The table lists the density of states near the Fermi level, density and volume per atom of 9 crystals of space group C2/m that contain nitrogen, calculated with PBEsol in SIESTA. Unlike the other values, the mean atomic mass was not calculated but taken from the formula.

```
crystal     DOS within 0.2 eV of the Fermi level (states/eV per atom)  mean atomic mass (u)  density (g/cm³)  volume per atom (Å³)
Ti4CN3                                                           0.36                    31             5.35                 9.517
Ti4NbN5                                                          0.41                    35             6.12                 9.609
Ta2Nb2VN5                                                        0.46                    67            10.86                10.226
Ta2Nb2CrN5                                                       0.41                    67            10.83                10.266
HfMo3N4                                                          0.37                    65            10.55                10.274
Hf2Ti3N5                                                         0.39                    57             9.20                10.300
TiNb4N5                                                          0.42                    49             7.85                10.351
TiTa2Nb2N5                                                       0.40                    67            10.68                10.352
ZrHf2TiN4                                                        0.35                    69            10.33                11.089
```

The highest density in the table is found for Ta2Nb2VN5 (10.86 g/cm³), the lowest for Ti4CN3 (5.35 g/cm³). Crystals with a higher mean atomic mass tend to have a higher density as well, though not without exceptions. The tendency does not hold for ZrHf2TiN4 compared with Ta2Nb2VN5. With mean atomic mass values of 69 u and 67 u, their densities are 10.33 g/cm³ and 10.86 g/cm³, so the density of ZrHf2TiN4 is lower. ZrHf2TiN4 is less dense than Ta2Nb2VN5 although its atoms are heavier. This is because they take up more room, 11.089 Å³ per atom against 10.226 Å³, and density is mean atomic mass divided by volume per atom. The 3 crystals that contain tantalum have a mean density of 10.79 g/cm³, the others one of 8.23 g/cm³.